The table below lists the ionisation energy, electron affinity and band gap of 10 films with (11-20) faces, calculated with PW91 in VASP 6.6.1. Structural relaxation preceded these calculations and was performed with PBEsol.

| crystal | crystal structure | film | ionisation energy (eV) | electron affinity (eV) | band gap (eV) |
|---|---|---|---|---|---|
| SiGe4Sn(11-20) | P3m1 | 8.2 Å, H-capped | 4.56 | 3.585 | 1.0 |
| Pb3TeSeS(11-20) | P3m1 | 10.9 Å | 4.58 | 3.956 | 0.6 |
| SnPbTeS(11-20) | R3m | 4.3 Å | 4.68 | 3.471 | 1.2 |
| Si3Ge(11-20) | R3m | 9.7 Å, H-capped | 4.68 | 3.638 | 1.0 |
| AgInTe2(11-20) | R3m | 6.6 Å | 4.69 | 4.526 | 0.2 |
| Sn2TeS(11-20) | R-3m | 4.3 Å | 4.80 | 3.658 | 1.1 |
| CdHgTeS(11-20) | P3m1 | 4.4 Å | 5.55 | 3.578 | 2.0 |
| GaAlP2(11-20) | R3m | 7.7 Å | 5.63 | 4.319 | 1.3 |
| CdHgS2(11-20) | P3m1 | 6.2 Å | 5.96 | 4.238 | 1.7 |
| Na2TaNbO6(11-20) | R-3 | 11.0 Å | 6.56 | 3.768 | 2.8 |

In general, a larger band gap goes with a higher ionisation energy, although the trend is not strict. The trend does not hold for SiGe4Sn(11-20) and AgInTe2(11-20). Although the band gap of SiGe4Sn(11-20) is larger, at 1.0 eV compared with 0.2 eV, its ionisation energy is lower: 4.56 eV against 4.69 eV. With 2.8 eV, the band gap of Na2TaNbO6(11-20) is the largest in the table. That of AgInTe2(11-20), 0.2 eV, is the smallest.